## Data set of crystals of space group R3m with Poisson's ratio, elastic constant C12, mean nearest-neighbour distance and elastic constant C44

Each row holds one of 11 crystals of space group R3m, together with its Poisson's ratio, elastic constant C12, mean nearest-neighbour distance and elastic constant C44. The values come from MACE-MPA-0+D3(BJ) calculations run in MACE 0.3.16.

```
crystal	Poisson's ratio	C12 (GPa)	mean nearest-neighbour distance (Å)	C44 (GPa)
YSc2InN4	0.23	109.7	2.300	116
BaTiO3	0.27	74.7	2.063	50
NbCu3Te3Se	0.22	21.4	2.502	22
NbAu3Te3Se	0.30	23.0	2.595	16
NbAg3Te3Se	0.30	18.9	2.618	14
AlSe	0.27	32.7	2.442	14
HgZnTe2	0.35	34.9	2.699	13
Ga2In2Te3S	0.25	21.0	2.634	13
In4SeS3	0.25	28.1	2.566	13
Zn2Cd2Te3Se	0.35	34.9	2.660	12
AgBiPI	0.40	32.3	2.814	10
```

Across the table, a higher Poisson's ratio is mostly found in crystals whose mean nearest-neighbour distance is larger. Against this tendency, NbCu3Te3Se has a larger mean nearest-neighbour distance than BaTiO3 (2.502 Å against 2.063 Å) but a lower Poisson's ratio (0.22 against 0.27). In the comparison of Ga2In2Te3S with NbAu3Te3Se, the tendency breaks down as well. The mean nearest-neighbour distance is larger for Ga2In2Te3S (2.634 Å) than for NbAu3Te3Se (2.595 Å), but the Poisson's ratio of Ga2In2Te3S, 0.25, is lower than the 0.30 found for NbAu3Te3Se. At the top end of the Poisson's ratio range stands AgBiPI with 0.40. The bottom end is NbCu3Te3Se with 0.22.